The following table gives band gap, volume per atom, density and formation energy for 20 crystals that contain strontium. These are calculated values, obtained with the unnamed code at the PBEsol level.

| crystal | band gap (eV) | volume per atom (Å³) | density (g/cm³) | formation energy (eV/atom) |
|---|---|---|---|---|
| SrSnP (P4/nmm) | 0.0 | 27.660 | 4.749 | -0.78 |
| SrGaSb (R3) | 0.0 | 29.858 | 5.174 | -0.49 |
| Sr2ZrNbO6 (I4/m) | 0.0 | 13.300 | 5.686 | -3.13 |
| Sr4AlGa3Ge4 (P-6m2) | 0.0 | 24.334 | 4.988 | -0.55 |
| SrAl2Ge2 (P-3m1) | 0.0 | 22.674 | 4.201 | -0.42 |
| BaSrCuO3 (Pmmm) | 0.0 | 15.457 | 6.025 | -2.08 |
| BaSrZr2O6 (Fm-3m) | 3.2 | 14.358 | 5.822 | -3.35 |
| Sr2PtTeO6 (I4/m) | 0.2 | 13.354 | 7.386 | -1.73 |
| Ba2SrRuSe6 (R-3) | 0.0 | 27.797 | 5.598 | -1.06 |
| Sr2Cd5Pt5 (Amm2) | 0.0 | 20.520 | 11.550 | -0.47 |
| Sr3Zr2O7 (I4/mmm) | 3.2 | 14.733 | 5.234 | -3.24 |
| Sr2Zn5Pt5 (Amm2) | 0.0 | 17.894 | 11.426 | -0.61 |
| SrSi2 (P4_332) | 0.0 | 22.751 | 3.498 | -0.42 |
| Sr5W5Si6 (Cm) | 0.0 | 23.048 | 6.870 | 0.20 |
| SrCd2Sb2 (P-3m1) | 0.0 | 29.606 | 6.237 | -0.50 |
| Sr6GeSnO2 (P4/mmm) | 0.0 | 25.686 | 4.843 | -1.52 |
| Sr2ZrO4 (I4/mmm) | 3.2 | 15.220 | 5.151 | -3.18 |
| Sr2SeSO6 (Pm) | 3.7 | 14.463 | 4.389 | -2.12 |
| Sr2NbAlO6 (P4/mmm) | 0.5 | 11.938 | 5.440 | -3.05 |
| Sr2As (I4/mmm) | 0.0 | 31.578 | 4.385 | -0.89 |

At the top of the range for formation energy is Sr5W5Si6, with 0.20 eV/atom. At the bottom is BaSrZr2O6, with -3.35 eV/atom. There is a general tendency for the band gap to be smaller where the formation energy is higher. This does not hold for every pair. Sr2PtTeO6 has the higher formation energy (-1.73 eV/atom against -3.13 eV/atom for Sr2ZrNbO6), yet its band gap is larger: 0.2 eV against 0.0 eV.